## Results for crystals of space group P1 that contain oxygen: effective electron mass and density

We ran PBE calculations in VASP 6.6.1 for 13 crystals of space group P1 that contain oxygen. The table gives the resulting effective electron mass and density for each of them.

| crystal | electron mass (mₑ) | density (g/cm³) |
|---|---|---|
| KNa7B4O10 | 0.52 | 2.47 |
| CaZnCd2O4 | 0.18 | 5.13 |
| TiSi2GeN4O2 | 2.00 | 3.18 |
| Al5GaIn2O12 | 0.31 | 4.69 |
| Li2In2SiGe3O12 | 0.37 | 4.57 |
| YScSiGeO7 | 0.54 | 4.03 |
| TaNb2VO10 | 1.48 | 4.96 |
| ScAlGa4In2O12 | 0.25 | 5.39 |
| Ba3SrIn4O10 | 0.25 | 5.95 |
| ZnBe10CdO12 | 0.58 | 3.92 |
| NaLi7B4O10 | 0.69 | 2.12 |
| AlInAg2O4 | 0.36 | 6.59 |
| Li2Sc2SiGe3O12 | 0.58 | 3.66 |

- The highest density in the table belongs to AlInAg2O4, with 6.59 g/cm³, and the lowest to NaLi7B4O10, with 2.12 g/cm³.
- On the whole, a higher density tends to come with a smaller effective electron mass.
- This does not hold for TaNb2VO10 and KNa7B4O10. The density of TaNb2VO10 is higher (4.96 g/cm³ against 2.47 g/cm³), but its effective electron mass of 1.48 mₑ is larger than the 0.52 mₑ of KNa7B4O10.
- If you take only the 5 crystals that contain indium, the mean density is 5.44 g/cm³, compared with 3.68 g/cm³ for the rest.